We calculate the band gap and ionisation energy of 10 films with (001) faces. We use r2SCAN and run the calculations in GPAW. The table below shows the results.

```
crystal       crystal structure                    film  band gap (eV)  ionisation energy (eV)
CsClO4(001)               F-43m                  12.1 Å           6.35                     7.4
SiO2(001)              P4_12_12                   7.1 Å           4.33                     8.4
CaMoO4(001)              I4_1/a                   5.7 Å           3.98                     7.7
AlN(001)                      –  8 Å, Al at the surface           3.83                     5.0
Ta2O5(001)                 C2/c                   8.1 Å           3.43                     8.7
TiO2(001)                  Pnma                   9.0 Å           3.01                     6.9
SrS(001)              rock salt                  14.9 Å           2.96                     4.8
BaS(001)              rock salt                   9.6 Å           2.52                     4.4
Si(001)                    Ia-3        13.3 Å, H-capped           0.29                     4.4
PdPtAs4(001)             P2_1/c                   6.0 Å           0.28                     5.1
```

Crystals with a larger band gap mostly have a higher ionisation energy as well. An exception is CsClO4(001) against Ta2O5(001). Its band gap is larger (6.35 eV against 3.43 eV), yet its ionisation energy is lower (7.4 eV against 8.7 eV).